Work function, mean nearest-neighbour distance, density of states near the Fermi level and net spin moment per atom of films with (001) faces

GPAW 26.7.0 calculations with PBEsol gave the work function, mean nearest-neighbour distance, density of states near the Fermi level and net spin moment per atom of the 7 films with (001) faces in the table.

| crystal | crystal structure | film | work function (eV) | mean nearest-neighbour distance (Å) | DOS within 0.2 eV of the Fermi level (states/eV per atom) | net moment per atom (μB) |
|---|---|---|---|---|---|---|
| Co2C(001) | Pnnm | 5.7 Å | 5.1 | 1.84 | 1.284 | 0.394 |
| V4GaS8(001) | F-43m | 14.4 Å | 5.3 | 2.28 | 0.530 | 0.266 |
| FeCo(001) | Imma | 4.0 Å | 4.9 | 2.35 | 0.803 | 2.234 |
| Fe(001) | – | 13 Å, Fe at the surface | 4.0 | 2.42 | 1.174 | 2.339 |
| CoNi2CuIr(001) | – | 12 Å, Ir at the surface | 5.5 | 2.44 | 1.300 | 0.520 |
| CoCu2(001) | I4/mmm | 22.0 Å | 4.7 | 2.46 | 0.853 | 0.535 |
| MnAu2(001) | I4/mmm | 13.0 Å | 4.9 | 2.75 | 0.502 | 1.379 |

- Crystals with a larger work function tend to have a smaller net spin moment per atom.
- The tendency fails for FeCo(001) compared with CoCu2(001). Its work function is larger (4.9 eV against 4.7 eV), but its net spin moment per atom is larger (2.234 μB against 0.535 μB).
- No crystal in the table exceeds CoNi2CuIr(001) in work function (5.5 eV), and none falls below Fe(001) (4.0 eV).